## Computed density, band gap and effective electron mass of some crystals that contain tellurium

The table below lists the density, band gap and effective electron mass of 6 crystals that contain tellurium, as calculated with r2SCAN+rVV10 in the unnamed code.

```
crystal      structure  density (g/cm³)  band gap (eV)  electron mass (mₑ)
TeH5C5N3           P-1              2.3            1.3                 1.2
SrMnTeO6          P312              5.1            2.3                 1.0
MgZn5Te3Se3       P3m1              5.2            1.2                 0.1
Mo4Te3S5            Cm              6.1            0.7                 0.7
SnBiSbTe4         C2/m              6.8            0.5                 0.2
Bi3SbTe5Se          Cm              7.3            0.5                 0.1
```

As a rule, though not always, the crystals whose band gap is larger are those whose density is lower. An exception is SrMnTeO6: its band gap is larger than that of TeH5C5N3 (2.3 eV against 1.3 eV), yet its density is higher (5.1 g/cm³ against 2.3 g/cm³).